### Density and density of states near the Fermi level for a set of crystals that contain germanium

For 10 crystals that contain germanium we tabulate the density and density of states near the Fermi level. These are computed results, obtained with optB88-vdW using VASP 6.6.1.

```
crystal      structure  density (g/cm³)  DOS within 0.2 eV of the Fermi level (states/eV per atom)
GeSn          wurtzite             5.34                                                      0.047
SiGeSn            P3m1             4.53                                                      0.051
PdRuGe2         Pmc2_1             9.19                                                      0.197
PdIrGe2         Pmc2_1            11.15                                                      0.201
Si5Ge2C3          P3m1             3.80                                                      0.217
NiPtGe2         Pmc2_1            10.76                                                      0.330
CoNiGe2         Pmc2_1             8.07                                                      0.365
NbGe2           P6_222             7.98                                                      0.426
SrCuPdGe2        I-4m2             6.82                                                      0.483
Ti3CoPd2Ge3       Amm2             7.68                                                      0.783
```

For the density of states near the Fermi level, the extremes are Ti3CoPd2Ge3 (0.783 states/eV per atom) and GeSn (0.047 states/eV per atom), the former being the highest and the latter the lowest. Knowing the density of a crystal here tells us little about its density of states near the Fermi level.